We calculate the surface energy, mean nearest-neighbour distance and work function of 7 films with (10-10) faces with PBE, using SIESTA 5.4.2, and collect the values in the table below.

```
crystal          crystal structure    film  surface energy (J/m²)  mean nearest-neighbour distance (Å)  work function (eV)
Hf2TiCN2(10-10)              P-3m1   5.5 Å                    2.8                               2.0389                 3.3
ZrN(10-10)               NiAs type   5.5 Å                    2.1                               2.2102                 2.7
MgCdO2(10-10)                 R-3m   4.5 Å                    1.6                               2.0387                 4.4
ZnAl2(10-10)             CdI2 type   7.3 Å                    1.0                               2.6894                 3.9
ZnAu(10-10)              NiAs type  10.5 Å                    0.8                               2.6198                 3.8
Na2MgSn(10-10)            P6_3/mmc   8.7 Å                    0.7                               3.0128                 2.7
AuSn(10-10)              NiAs type   7.6 Å                    0.7                               2.8403                 4.1
```

Of all entries, Na2MgSn(10-10) reaches the largest mean nearest-neighbour distance (3.0128 Å), while MgCdO2(10-10) shows the smallest (2.0387 Å). A higher surface energy tends to go with a smaller mean nearest-neighbour distance in this table. Counter to this tendency, the mean nearest-neighbour distance of Hf2TiCN2(10-10) (2.0389 Å) is larger than that of MgCdO2(10-10) (2.0387 Å), even though the surface energy of Hf2TiCN2(10-10) is higher (2.8 J/m² vs 1.6 J/m²).